# Minimum direct gaps for a set of crystals that contain oxygen

For this exercise we took 8 crystals that contain oxygen and calculated their minimum direct gaps with rev-vdW-DF2, using Quantum ESPRESSO 7.5. The results are in the table. Note for beginners: the mean atomic mass was obtained from the chemical formula alone, not from the calculations.

| crystal | structure | minimum direct gap (eV) | mean atomic mass (u) |
|---|---|---|---|
| H2SO4 | P2_12_12_1 | 6.1 | 14.0 |
| WO2F2 | Cmcm | 3.8 | 50.8 |
| Ge3SO6 | P2_1/m | 3.3 | 34.6 |
| GeSnO4 | P-3m1 | 1.8 | 42.6 |
| SnPbO2 | Imma | 1.8 | 89.5 |
| CrWO6 | Amm2 | 1.8 | 41.5 |
| Pb2O3 | Cmcm | 1.0 | 92.5 |
| PtGeO2 | P4mm | 1.0 | 74.9 |

As a rule, a higher mean atomic mass went along with a smaller minimum direct gap in this table. The rule was a tendency, and it had exceptions. The trend did not hold for every pair. WO2F2 had the higher mean atomic mass (50.8 u against 41.5 u), yet its minimum direct gap (3.8 eV) was larger than that of CrWO6 (1.8 eV).